The table lists phonon-limited resistivity at 300 K and Young's modulus for 16 crystals that contain ruthenium, calculated with PBEsol in the unnamed plane-wave code.

| crystal | resistivity from phonons at 300 K (μΩ cm) | Young's modulus (GPa) |
|---|---|---|
| CuPtIrRu (P4mm) | 7.38 | 378.5 |
| ScRu (CsCl type) | 7.85 | 154.0 |
| Al3NiIrRu (P4mm) | 8.00 | 300.1 |
| Al2CuRu (P4/mmm) | 9.36 | 232.6 |
| PtRu2 (CdI2 type) | 9.41 | 439.5 |
| Cu2Ru (Immm) | 11.74 | 178.6 |
| V5Ru (Cmmm) | 13.08 | 183.9 |
| CuPtIrRu (P3m1) | 14.40 | 292.0 |
| NbCo2Ru (P4/mmm) | 16.30 | 351.3 |
| CuRu3 (P4/mmm) | 17.89 | 359.1 |
| AlCu2Ru (P-3m1) | 20.71 | 195.3 |
| NiRu2 (P-62m) | 23.99 | 359.3 |
| TaRuWC (P-6m2) | 34.70 | 352.5 |
| Nb2Ru (I4/mmm) | 36.35 | 166.9 |
| TaAl3Ru2 (P4mm) | 46.60 | 276.6 |
| Ti2AlRu (P4/mmm) | 62.98 | 144.9 |

At 62.98 μΩ cm, the phonon-limited resistivity at 300 K of Ti2AlRu is the highest phonon-limited resistivity at 300 K in the table. At 7.38 μΩ cm, that of CuPtIrRu (P4mm) is the lowest phonon-limited resistivity at 300 K. Here the phonon-limited resistivity at 300 K says little about the Young's modulus. With phonon-limited resistivity at 300 K values of 9.36 μΩ cm and 9.41 μΩ cm, Al2CuRu and PtRu2 are close, yet their Young's modulus differs clearly: 232.6 GPa against 439.5 GPa.